# Computed Fermi velocity and volume per atom across crystals of space group P6/mmm

Each of the 6 crystals of space group P6/mmm in the table was calculated with PBE in VASP, and the rows give the resulting Fermi velocity and volume per atom.

| crystal | mean Fermi velocity (×10⁵ m/s) | volume per atom (Å³) |
|---|---|---|
| In2Bi | 9.274 | 29.9 |
| MgB2 | 8.369 | 9.6 |
| TiC2 | 4.709 | 8.0 |
| BaRu2 | 3.432 | 26.0 |
| HoB2 | 2.593 | 11.9 |
| PrHg2 | 1.596 | 25.8 |

Of all crystals in the table, In2Bi has the largest volume per atom, at 29.9 Å³, and TiC2 the smallest, at 8.0 Å³. Between the volume per atom and the Fermi velocity, no consistent trend can be seen here.